Using UPET at the PET-OMat-S+D3(BJ) level, we computed the density and mean nearest-neighbour distance of 10 crystals that contain molybdenum. The table collects these results.

| crystal | structure | density (g/cm³) | mean nearest-neighbour distance (Å) |
|---|---|---|---|
| Ta2Mo2O11 | R-3m | 5.138 | 1.8096 |
| HfAl2MoO8 | Cm | 5.256 | 1.8322 |
| Mo2SeS3 | Cm | 5.633 | 2.4172 |
| TaMo3Se3S5 | P3m1 | 6.457 | 2.4581 |
| Mo2Se3S | P3m1 | 6.665 | 2.4843 |
| MoTeS | Cm | 6.684 | 2.5006 |
| W2Mo2SeS7 | Cm | 6.693 | 2.4121 |
| Mo4Se7S | Cm | 6.883 | 2.4931 |
| WMo3Se5S3 | P3m1 | 7.045 | 2.4654 |
| WMoTe2Se2 | P3m1 | 8.739 | 2.6002 |

- Compare the density with the mean nearest-neighbour distance: where one is higher, the other is usually larger too.
- WMo3Se5S3 and MoTeS go against this. The density is higher for WMo3Se5S3 (7.045 g/cm³) than for MoTeS (6.684 g/cm³), whereas the mean nearest-neighbour distance of WMo3Se5S3, 2.4654 Å, is smaller than that of MoTeS, 2.5006 Å.
- The mean nearest-neighbour distance ranges from 1.8096 Å for Ta2Mo2O11 to 2.6002 Å for WMoTe2Se2.